This table gathers elastic constant C33, shear modulus and elastic constant C12 for 16 crystals of space group P-3m1. All of them came from EAM calculations run in LAMMPS 22 Jul 2025.

\begin{tabular}{lrrr}
\hline
crystal & C33 (GPa) & shear modulus (GPa) & C12 (GPa) \\
\hline
TaMo2 & 394.29 & 103.34 & 174.53 \\
FeMo2 & 351.88 & 99.83 & 132.88 \\
FeCoNi2 & 318.23 & 64.09 & 144.90 \\
Co5Pd & 321.04 & 60.14 & 157.21 \\
Co3Pd2 & 297.09 & 59.32 & 161.46 \\
Ni2Pd & 248.53 & 53.37 & 108.38 \\
FeCo3 & 306.71 & 51.75 & 156.49 \\
NiPd & 234.46 & 48.01 & 133.88 \\
CoCuPd & 252.85 & 47.37 & 121.92 \\
CoAg & 227.94 & 47.11 & 120.87 \\
Co3Ni2Ag & 256.20 & 46.91 & 108.69 \\
Cu5Pt & 236.72 & 41.33 & 111.59 \\
Fe5Pd & 224.72 & 40.51 & 90.90 \\
Ag5Pt & 163.60 & 36.83 & 102.94 \\
Fe2Ni3 & 342.35 & 33.99 & 162.64 \\
TiAl5 & 128.00 & 22.46 & 65.68 \\
\hline
\end{tabular}

Broadly, the crystals with the higher elastic constants C33 were also those with the higher shear moduli. Not every pair followed this tendency. Fe2Ni3 had the higher elastic constant C33 (342.35 GPa against 248.53 GPa for Ni2Pd), yet its shear modulus was lower: 33.99 GPa against 53.37 GPa. At one end of the range was TaMo2, with a shear modulus of 103.34 GPa. At the other was TiAl5, with 22.46 GPa.